Below are the elastic constant C11, effective hole mass and minimum direct gap of 12 crystals of two elements, all calculated with r2SCAN+D3(BJ) using GPAW.

```
crystal     structure  C11 (GPa)  hole mass (mₑ)  minimum direct gap (eV)
PBr3             P6_3         13           6.415                    3.390
KCl         rock salt         55           1.667                    5.980
PI3              P6_3         17           1.873                    2.228
CdS          wurtzite         86           0.402                    1.641
MgCl2       CdI2 type         79           1.248                    6.422
HSe          P4_12_12         16           1.676                    2.990
ZnSe         wurtzite        111           0.336                    2.034
Li2S     antifluorite         89           0.737                    5.028
Li2Se    antifluorite         72           0.604                    4.172
HgBr           I4/mmm         21           0.720                    2.883
HgI2         P4_2/nmc         30           0.525                    1.557
HgCl           I4/mmm         24           1.224                    3.278
```

Of the crystals in the table, ZnSe has the highest elastic constant C11, at 111 GPa, and PBr3 has the lowest elastic constant C11, at 13 GPa. Crystals with a higher elastic constant C11 mostly have a smaller effective hole mass. The tendency does not hold for KCl and HgBr. With 55 GPa against 21 GPa, KCl has the higher elastic constant C11, but its effective hole mass, 1.667 mₑ, is larger than that of HgBr, 0.720 mₑ. For the crystals that contain mercury, 3 in all, the mean elastic constant C11 comes to 25 GPa, against 60 GPa for the remaining ones.